Computed values for crystals of space group P4_2/mnm: minimum direct gaps

The table lists the minimum direct gaps of 15 crystals of space group P4_2/mnm. The values were calculated with GLLB-SC in GPAW 26.7.0. All structures were first relaxed with r2SCAN. The values were then calculated on these structures. The mean atomic mass was not computed in the calculations. It is derived from the formula.

```
crystal  mean atomic mass (u)  minimum direct gap (eV)
In3Ru                     111                    0.848
Ga3Os                     100                    1.413
Ga3Ru                      78                    1.031
MgTe                       76                    4.517
AlSb                       74                    1.748
CdO                        64                    0.974
AlAs                       51                    2.755
ZnS                        49                    3.877
BeSe                       44                    5.105
GaN                        42                    3.241
ZnO                        41                    2.354
AlP                        29                    3.218
BeS                        21                    5.937
AlN                        20                    6.224
MgO                        20                    7.144
```

The table shows a tendency. The larger the minimum direct gap, the lower the mean atomic mass, in most cases. MgTe goes against this tendency when set beside ZnO. Its minimum direct gap is larger (4.517 eV against 2.354 eV). Its mean atomic mass is higher (76 u against 41 u). The comparison of BeSe with AlP also runs against the tendency. The minimum direct gap of BeSe is 5.105 eV, and that of AlP is 3.218 eV. The mean atomic mass of BeSe, however, is higher, at 44 u compared with 29 u. Averaged over the 3 crystals that contain gallium, the minimum direct gap is 1.895 eV. Averaged over the others, it is 3.725 eV.